Computed transverse speed of sound, bulk modulus, longitudinal speed of sound and elastic constant C33 for crystals that contain tantalum

Using UPET 0.3.1, I obtained the transverse speed of sound, bulk modulus, longitudinal speed of sound and elastic constant C33 of 15 crystals that contain tantalum at the PET-MAD-S 1.6 level. These calculated values are listed in the table.

```
crystal            transverse speed of sound (km/s)  bulk modulus (GPa)  longitudinal speed of sound (km/s)  C33 (GPa)
TaAs (I4_1md)                                  2.74                 151                                4.72        215
TaP (I4_1md)                                   2.96                 170                                5.18        237
Ta2Mo5 (I4/mmm)                                2.79                 178                                5.00        313
Zr2TaSi3C6 (P3m1)                              3.60                 182                                7.08        410
K2TaVO6 (P4/mmm)                               4.78                 187                                7.96        392
Ta2NbW5 (I4/mmm)                               2.21                 191                                4.20        291
TaAlCN (P3m1)                                  3.40                 203                                6.45        374
TaSi4C5 (R3m)                                  5.18                 206                                8.65        484
TaNbN (P31m)                                   2.87                 229                                5.50        330
Hf2TaC3 (I4/mmm)                               3.52                 233                                5.83        557
TaNbRu6 (P4/mmm)                               2.62                 241                                5.32        290
Ta8C5 (R-3m)                                   2.95                 241                                5.29        425
Ti4TaC2N3 (R3m)                                4.69                 254                                8.02        432
Ta2VCN2 (P3m1)                                 4.16                 282                                6.81        747
TaW2CN2 (P-6m2)                                3.31                 291                                5.77        619
```

At 8.65 km/s, the longitudinal speed of sound of TaSi4C5 is the highest in the table. The lowest longitudinal speed of sound, 4.20 km/s, belongs to Ta2NbW5. Crystals with a higher transverse speed of sound tend to have a higher longitudinal speed of sound as well, although the trend is not strict. This does not hold for TaP and TaNbN. Although TaP has the higher transverse speed of sound (2.96 km/s against 2.87 km/s), its longitudinal speed of sound (5.18 km/s) is lower than that of TaNbN (5.50 km/s). Averaged over the 3 crystals that contain niobium, the longitudinal speed of sound is 5.01 km/s. For the other crystals the mean is 6.40 km/s.